# Maximum atomic spin moment and Fermi velocity of crystals of space group R-3m

This brief collects calculated values of maximum atomic spin moment and Fermi velocity for 10 crystals of space group R-3m. All calculations were done with r2SCAN in VASP 6.6.1. These calculations start from structures that had already been relaxed with PBE.

\begin{tabular}{lrr}
\hline
crystal & max. spin moment of an atom (μB) & mean Fermi velocity (×10⁵ m/s) \\
\hline
FeAg & 3.1 & 4.189 \\
CoMo & 1.7 & 4.962 \\
VCoN2 & 1.4 & 2.207 \\
CoPd & 2.1 & 3.643 \\
AlCo & 1.3 & 3.362 \\
CeY & 1.0 & 2.176 \\
Co3Cu & 1.9 & 3.997 \\
CrCuSe2 & 3.3 & 4.318 \\
VCdN2 & 1.1 & 2.227 \\
Co3Rh & 2.0 & 3.668 \\
\hline
\end{tabular}

Of all entries, CeY shows the smallest maximum atomic spin moment, 1.0 μB, while CrCuSe2 shows the largest, 3.3 μB. Crystals with a larger maximum atomic spin moment tend to have a higher Fermi velocity as well. One exception is CoPd. Its maximum atomic spin moment of 2.1 μB is larger than the 1.7 μB of CoMo, but its Fermi velocity, 3.643 ×10⁵ m/s, is lower than that of CoMo, 4.962 ×10⁵ m/s.